Quantum ESPRESSO 7.5 was used with PBE+D3 to calculate the band gap and mean nearest-neighbour distance of the 9 crystals of space group R3m tabulated below. Mean atomic mass depends only on the formula, so it is listed as given rather than computed. With PBE+D3, calculated band gaps generally fall below the measured ones.

```
crystal   band gap (eV)  mean atomic mass (u)  mean nearest-neighbour distance (Å)
MgZnO2             1.69                  30.4                               1.9794
AlInP2             1.38                  50.9                               2.4142
GaInS2             0.89                  62.2                               2.4468
Zn2TeSe            0.54                  84.3                               2.4990
Sb2TeSe2           0.34                 105.8                               2.9227
GaInSe2            0.29                  85.6                               2.5748
Cd2TeSe            0.19                 107.8                               2.6952
Hg2TeSe            0.00                 151.9                               2.7102
AlSbP2             0.00                  52.7                               2.4277
```

Sb2TeSe2 has the largest mean nearest-neighbour distance of all entries, at 2.9227 Å. At the other end is MgZnO2, with 1.9794 Å. On the whole, mean atomic mass and mean nearest-neighbour distance rise together: where the mean atomic mass is higher, the mean nearest-neighbour distance tends to be larger as well. One counter-example is Cd2TeSe, whose mean atomic mass of 107.8 u is higher than the 105.8 u of Sb2TeSe2. Even so, its mean nearest-neighbour distance is smaller, at 2.6952 Å compared with 2.9227 Å.